This table collects calculated bulk modulus and band gap for 7 crystals of 5 elements, obtained with PBEsol as implemented in the unnamed plane-wave code.

```
crystal        structure  bulk modulus (GPa)  band gap (eV)
BaSrHfSnO6        P4/nmm               163.0           2.56
Mg3ZnSiSnO8          R3m               161.5           2.25
Sc2AlGa4InO12         P1               151.9           2.66
CaMg2ZnCd2O6          Cm               107.7           1.25
Zn2AlAgSe3S           Cm                66.6           1.23
Al3In3SbAs3P2       P31m                64.3           0.73
Al2GaInB2Sb6          C2                61.0           0.00
```

On the whole, the band gap follows the bulk modulus, with a higher bulk modulus usually accompanied by a larger band gap. For BaSrHfSnO6 and Sc2AlGa4InO12, the tendency is reversed. Although BaSrHfSnO6 has the higher bulk modulus (163.0 GPa against 151.9 GPa), its band gap of 2.56 eV is smaller than that of Sc2AlGa4InO12, 2.66 eV. A mean band gap of 2.18 eV holds for the 4 crystals that contain oxygen, against 0.65 eV for all others.

With PBEsol, calculated band gaps tend to fall below the measured values.